These 14 crystals of three elements are listed with their net spin moment per atom outside the frozen 4f shells and formation energy, which we calculated with PBE in VASP 6.6.1. No calculation is needed for the mean atomic mass, since the formula fixes it.

| crystal | structure | net moment per atom, without frozen 4f (μB) | mean atomic mass (u) | formation energy (eV/atom) |
|---|---|---|---|---|
| ErNiPb | Pnma | 0.000 | 144.38 | -0.40 |
| Ho8In3Co | P6_3mc | 0.000 | 143.57 | -0.36 |
| Er4NiAs | P4/mcc | 0.000 | 133.78 | -0.56 |
| Ho3Co3Hg | Cmcm | 0.000 | 124.60 | -0.26 |
| DyTl3Ni12 | P4/mmm | 0.164 | 92.50 | 0.11 |
| Tb4Mn5Co3 | P6_3/mmc | 0.020 | 90.60 | 0.00 |
| TmCrSi | Pnma | 0.934 | 83.00 | -0.39 |
| Tm2CrB2 | Pnma | 0.262 | 82.30 | 0.03 |
| Tb2Ga9Co3 | Cmcm | 0.000 | 80.15 | -0.48 |
| TbV3Ga2 | P-62m | 0.053 | 75.20 | -0.10 |
| Pr3Ni13B2 | P6/mmm | 0.067 | 67.08 | -0.35 |
| PrFe3Ni7 | R-3c | 1.085 | 65.39 | 0.16 |
| NdCr4P2 | P4_2/mnm | 0.000 | 59.17 | -0.49 |
| Pr2Mn3C6 | Cmmm | 0.325 | 47.15 | 0.25 |

Pr2Mn3C6 has the highest formation energy in the table, 0.25 eV/atom, while Er4NiAs has the lowest, -0.56 eV/atom. As the formation energy goes up, the net spin moment per atom outside the frozen 4f shells mostly goes up with it. Take Tb4Mn5Co3 and TmCrSi: the formation energy is higher for Tb4Mn5Co3 (0.00 eV/atom against -0.39 eV/atom), but the net spin moment per atom outside the frozen 4f shells is smaller (0.020 μB against 0.934 μB). Averaged over the 3 crystals that contain praseodymium, the formation energy is 0.02 eV/atom, against -0.26 eV/atom for the rest.